Computed minimum optical phonon frequency, mean nearest-neighbour distance and maximum zone-centre phonon frequency without LO shift for crystals that contain tin

For 14 crystals that contain tin, I ran GFN1-xTB calculations in tblite 0.8.0 and collected the minimum optical phonon frequency, mean nearest-neighbour distance and maximum zone-centre phonon frequency without LO shift in the table below.

```
crystal    structure  min. optical phonon at Γ (cm⁻¹)  mean nearest-neighbour distance (Å)  max. phonon at Γ, no LO shift (cm⁻¹)
GeSnC12          R3m                             74.5                               1.6067                                1235.3
Si5Sn2C           Pm                             13.8                               2.2239                                 653.4
Si5Ge3Sn4         Cm                            -36.1                               2.4689                                 505.5
Si3Ge3SnC        R3m                             46.2                               2.2069                                 497.3
Si2GeSn           Pm                             39.2                               2.4381                                 490.1
Si2Sn           Imm2                             41.4                               2.4469                                 477.6
Si3Ge2Sn5        R3m                             19.6                               2.5296                                 425.7
Si4GeSn3          Cm                            -35.4                               2.4887                                 425.5
Si2GeSn          R3m                             41.6                               2.4710                                 379.8
Si3Ge4Sn       I-42m                             59.2                               2.4735                                 352.7
Si5Ge6Sn          Cm                             42.0                               2.4629                                 341.8
SiGe2Sn         Pmm2                             43.8                               2.5072                                 339.5
Ge3Sn           Cmcm                             38.1                               2.4996                                 245.6
Ge5Sn3         P-43m                             34.2                               2.5430                                 229.7
```

The maximum zone-centre phonon frequency without LO shift ranges from 229.7 cm⁻¹ for Ge5Sn3 up to 1235.3 cm⁻¹ for GeSnC12. There is a tendency for the mean nearest-neighbour distance to be smaller where the maximum zone-centre phonon frequency without LO shift is higher. Si3Ge2Sn5 has a higher maximum zone-centre phonon frequency without LO shift than Si5Ge6Sn (425.7 cm⁻¹ vs. 341.8 cm⁻¹), yet the mean nearest-neighbour distance of Si3Ge2Sn5 is larger: 2.5296 Å vs. 2.4629 Å. In the phonon table, a negative frequency stands for an imaginary one. Any imaginary mode means the structure is not stable in this form.